Films that contain niobium: surface energy and mean nearest-neighbour distance

I calculated the surface energy and mean nearest-neighbour distance of 15 films that contain niobium with MACE-MPA-0, using MACE, and collected the results in the following table.

```
crystal         crystal structure    film  surface energy (J/m²)  mean nearest-neighbour distance (Å)
Li2TaNbO6(010)               Amm2  13.3 Å                   0.29                                1.912
TiNbO4(100)               P-42_1m   9.5 Å                   0.60                                1.918
LiNbO3(10-11)                 R-3   8.7 Å                   0.68                                1.905
NbO2(100)                    C2/m  18.4 Å                   1.03                                1.945
NbMn(10-10)                  R-3m   5.2 Å                   1.34                                2.440
NbN(10-10)              NiAs type  10.3 Å                   1.73                                2.183
HfNbN2(010)                  C2/m   6.1 Å                   2.04                                2.133
TaNbP2(100)                  Imm2   8.3 Å                   2.08                                2.495
NbCrC2(11-20)               P-6m2   8.7 Å                   2.14                                2.011
NbAlRu2(110)              Heusler   4.3 Å                   2.28                                2.610
Nb2AlC(10-10)            P6_3/mmc   8.0 Å                   2.53                                2.291
Nb3W2Mo(11-20)               P3m1   9.1 Å                   2.59                                2.716
Nb2WMo2(101)               I4/mmm   6.3 Å                   2.90                                2.626
NbW(100)                     Cmmm  11.2 Å                   2.98                                2.745
NbW4(110)                  I4/mmm   9.0 Å                   3.07                                2.705
```

Crystals with a higher surface energy tended to have a larger mean nearest-neighbour distance as well. NbCrC2(11-20) and NbMn(10-10) went against this. With 2.14 J/m², NbCrC2(11-20) had a higher surface energy than NbMn(10-10), which had 1.34 J/m². Even so, the mean nearest-neighbour distance of NbCrC2(11-20), 2.011 Å, was smaller than that of NbMn(10-10), 2.440 Å. The largest mean nearest-neighbour distance in the table was found for NbW(100), at 2.745 Å, while the smallest mean nearest-neighbour distance was that of LiNbO3(10-11), at 1.905 Å.